Calculated maximum atomic spin moment and gap between filled and empty levels for point defects in crystals that contain hafnium

I ran HSE06 calculations in VASP for 9 point defects in crystals that contain hafnium and collected their maximum atomic spin moment and gap between filled and empty levels in the table below. All structures used here had already been relaxed with PBE+D3(BJ).

```
crystal    crystal structure                                                                  defect  max. spin moment of an atom (μB)  gap between filled and empty levels (eV)
HfSe2              CdI2 type  Se vacancy, +0.8% biaxial strain in the (0001) plane, cell of 26 atoms                              0.22                                     0.436
ZrHfS4                 P-3m1                                              Nb-doped, cell of 54 atoms                              0.59                                     0.692
HfGeTe4               Cmc2_1                                       Ge interstitial, cell of 37 atoms                              0.16                                     0.284
HfS2               CdI2 type      Sc-doped, +3% biaxial strain in the (0001) plane, cell of 27 atoms                              0.05                                     0.000
ZrHf2SeS5               P3m1                                            Se vacancy, cell of 35 atoms                              0.05                                     0.154
HfBrN                   Pmmn                                      N-on-Br antisite, cell of 24 atoms                              1.15                                     1.617
HfAsI                   P3m1     I vacancy, −1% biaxial strain in the (0001) plane, cell of 26 atoms                              0.11                                     0.421
HfSnS4                 P-3m1                                                                11.1% Sb                              0.15                                     0.000
HfS3                  P2_1/m     Ta-doped, +1.5% biaxial strain in the (001) plane, cell of 32 atoms                              0.56                                     0.522
```

In general, a larger gap between filled and empty levels goes with a larger maximum atomic spin moment in this set, with some exceptions. An example against the trend: the Se vacancy in ZrHf2SeS5 has a larger gap between filled and empty levels than HfSnS4 with 11.1% Sb, 0.154 eV compared with 0.000 eV, and still a smaller maximum atomic spin moment, 0.05 μB compared with 0.15 μB.